Using PBE in Quantum ESPRESSO, we obtain the outward shift of the neighbours, maximum shift of a host atom and defect formation energy of 19 silicon vacancies. The table below lists the results.

```json
[
  {"crystal": "Al2Si", "crystal structure": "CdI2 type", "defect": "Si vacancy, cell of 26 atoms", "mean outward shift of neighbours (Å)": -0.13, "max. shift of a host atom (Å)": 0.31, "defect formation energy (eV)": 0.018},
  {"crystal": "W2MoSi6", "crystal structure": "C222", "defect": "Si vacancy (next to 3 Mo, 5 Si and 2 W), cell of 35 atoms", "mean outward shift of neighbours (Å)": -0.06, "max. shift of a host atom (Å)": 0.18, "defect formation energy (eV)": 0.989},
  {"crystal": "Co3NiSi4", "crystal structure": "R3", "defect": "Si vacancy (next to 6 Co, 1 Ni and 6 Si), cell of 31 atoms", "mean outward shift of neighbours (Å)": -0.02, "max. shift of a host atom (Å)": 0.12, "defect formation energy (eV)": 1.307},
  {"crystal": "SiSn", "crystal structure": "R3m", "defect": "Si vacancy (next to 1 Si and 3 Sn), cell of 31 atoms", "mean outward shift of neighbours (Å)": -0.32, "max. shift of a host atom (Å)": 0.33, "defect formation energy (eV)": 1.416},
  {"crystal": "CaAl2Si2", "crystal structure": "P-3m1", "defect": "Si vacancy, +1% biaxial strain in the (0001) plane, cell of 29 atoms", "mean outward shift of neighbours (Å)": -0.07, "max. shift of a host atom (Å)": 0.16, "defect formation energy (eV)": 1.777},
  {"crystal": "Ti3NbSi4", "crystal structure": "Pmmm", "defect": "Si vacancy (site 2 of 2), cell of 31 atoms", "mean outward shift of neighbours (Å)": -0.03, "max. shift of a host atom (Å)": 0.11, "defect formation energy (eV)": 2.008},
  {"crystal": "Ta5Si3", "crystal structure": "P6_3/mcm", "defect": "Si vacancy, cell of 31 atoms", "mean outward shift of neighbours (Å)": -0.01, "max. shift of a host atom (Å)": 0.26, "defect formation energy (eV)": 2.100},
  {"crystal": "W2Si3Ge", "crystal structure": "Amm2", "defect": "Si vacancy (next to 5 Si and 5 W), cell of 35 atoms", "mean outward shift of neighbours (Å)": -0.03, "max. shift of a host atom (Å)": 0.15, "defect formation energy (eV)": 2.325},
  {"crystal": "ScVSi2", "crystal structure": "Pmn2_1", "defect": "Si vacancy (next to 4 Sc, 2 Si and 3 V), cell of 31 atoms", "mean outward shift of neighbours (Å)": -0.03, "max. shift of a host atom (Å)": 0.15, "defect formation energy (eV)": 2.399},
  {"crystal": "Si7Ge2Sn", "crystal structure": "R3m", "defect": "Si vacancy (site 7 of 7), cell of 29 atoms", "mean outward shift of neighbours (Å)": -0.29, "max. shift of a host atom (Å)": 0.47, "defect formation energy (eV)": 2.451},
  {"crystal": "TaSiC2", "crystal structure": "P3m1", "defect": "Si vacancy, cell of 35 atoms", "mean outward shift of neighbours (Å)": 0.40, "max. shift of a host atom (Å)": 0.42, "defect formation energy (eV)": 3.092},
  {"crystal": "ZrMoSi", "crystal structure": "Fmmm", "defect": "Si vacancy, cell of 23 atoms", "mean outward shift of neighbours (Å)": -0.03, "max. shift of a host atom (Å)": 0.12, "defect formation energy (eV)": 3.158},
  {"crystal": "Mo3Si", "crystal structure": "Pm-3n", "defect": "Si vacancy, cell of 31 atoms", "mean outward shift of neighbours (Å)": -0.03, "max. shift of a host atom (Å)": 0.03, "defect formation energy (eV)": 3.449},
  {"crystal": "Cr3Si", "crystal structure": "Pm-3n", "defect": "Si vacancy, cell of 31 atoms", "mean outward shift of neighbours (Å)": -0.05, "max. shift of a host atom (Å)": 0.05, "defect formation energy (eV)": 3.875},
  {"crystal": "MoSi2C3", "crystal structure": "P3m1", "defect": "Si vacancy (site 2 of 2), cell of 23 atoms", "mean outward shift of neighbours (Å)": 0.21, "max. shift of a host atom (Å)": 0.25, "defect formation energy (eV)": 4.743},
  {"crystal": "SiC", "crystal structure": "I-4m2", "defect": "Si vacancy, +1% biaxial strain in the (001) plane, cell of 31 atoms", "mean outward shift of neighbours (Å)": 0.19, "max. shift of a host atom (Å)": 0.19, "defect formation energy (eV)": 7.573},
  {"crystal": "Si5GeN8", "crystal structure": "R-3m", "defect": "Si vacancy (6-fold site), cell of 27 atoms", "mean outward shift of neighbours (Å)": 0.15, "max. shift of a host atom (Å)": 0.24, "defect formation energy (eV)": 8.836},
  {"crystal": "Si3N4", "crystal structure": "P31c", "defect": "Si vacancy (site 1 of 2), cell of 27 atoms", "mean outward shift of neighbours (Å)": 0.47, "max. shift of a host atom (Å)": 1.07, "defect formation energy (eV)": 9.671},
  {"crystal": "In2Si2O7", "crystal structure": "C2/m", "defect": "Si vacancy, cell of 32 atoms", "mean outward shift of neighbours (Å)": 0.09, "max. shift of a host atom (Å)": 0.46, "defect formation energy (eV)": 14.888}
]
```

The table shows no clear relation between the outward shift of the neighbours and the maximum shift of a host atom.